Films that contain molybdenum: work function, density of states near the Fermi level and mean nearest-neighbour distance

Listed here are work function, density of states near the Fermi level and mean nearest-neighbour distance for 9 films that contain molybdenum. They were obtained from calculations with SIESTA at the PBE level.

\begin{tabular}{lrrrrr}
\hline
crystal & crystal structure & film & work function (eV) & DOS within 0.2 eV of the Fermi level (states/eV per atom) & mean nearest-neighbour distance (Å) \\
\hline
Ti4Ni3Mo2(111) & – & 10 Å, Mo at the surface & 4.151 & 1.45 & 2.4463 \\
W3Mo2(100) & C2/m & 3.5 Å & 3.746 & 0.86 & 2.4861 \\
FeMo(110) & – & 9 Å, Fe at the surface & 3.897 & 1.05 & 2.5245 \\
NbMo2(010) & Fmmm & 4.5 Å & 4.132 & 1.08 & 2.6109 \\
TaWMo(100) & Fmm2 & 7.9 Å & 3.382 & 1.01 & 2.6293 \\
Ni2Pt4Mo3(001) & – & 12 Å, Ni at the surface & 4.536 & 1.08 & 2.6345 \\
WMo(010) & Cmmm & 13.5 Å & 4.253 & 0.68 & 2.7002 \\
Pd2Pt4Mo3(001) & – & 12 Å, Pd at the surface & 4.842 & 0.98 & 2.7367 \\
NbWMo(010) & Fmm2 & 6.8 Å & 4.371 & 1.15 & 2.7369 \\
\hline
\end{tabular}

Crystals with a larger work function tend to have a larger mean nearest-neighbour distance as well, though not in every case. A counterexample is Ti4Ni3Mo2(111) against TaWMo(100): its work function is larger (4.151 eV against 3.382 eV), but its mean nearest-neighbour distance of 2.4463 Å is smaller than the 2.6293 Å of TaWMo(100). The mean work function is 3.938 eV over the 4 crystals that contain tungsten and 4.312 eV over all other entries.